## Data set: formation energy, Grüneisen parameter and Poisson's ratio of crystals that contain scandium

This data set lists the formation energy, Grüneisen parameter and Poisson's ratio of 11 crystals that contain scandium. All values were calculated with PBEsol in VASP.

| crystal | structure | formation energy (eV/atom) | Grüneisen parameter at 300 K | Poisson's ratio |
|---|---|---|---|---|
| ScInCu2 | Heusler | -0.3482 | 1.9 | 0.30 |
| Li3ScPd4 | Im-3m | -0.5517 | 1.8 | 0.31 |
| ScZr2B6 | R-3m | -1.0268 | 1.3 | 0.13 |
| Sc3InB | Pm-3m | -0.4134 | 1.2 | 0.22 |
| ScPdSb | half-Heusler | -1.0725 | 1.7 | 0.30 |
| ScInN2 | R-3m | -0.9398 | 1.9 | 0.26 |
| ScHfNi4Si4 | Cmmm | -0.8471 | 1.7 | 0.31 |
| YSc3Pt4Sb4 | P-43m | -1.1930 | 1.8 | 0.29 |
| LaSc3P4 | Pm-3m | -1.3951 | 1.6 | 0.24 |
| BaScGeH | P-6m2 | -0.6046 | 1.3 | 0.26 |
| ScAlAu2 | Heusler | -0.7428 | 2.6 | 0.41 |

In most cases, the entries with a higher Poisson's ratio are also those with a larger Grüneisen parameter. One counter-example is ScHfNi4Si4, whose Poisson's ratio of 0.31 is higher than the 0.26 of ScInN2. Even so, its Grüneisen parameter is smaller, at 1.7 compared with 1.9. At 2.6, the Grüneisen parameter of ScAlAu2 is the largest in the table, whereas that of Sc3InB, at 1.2, is the smallest.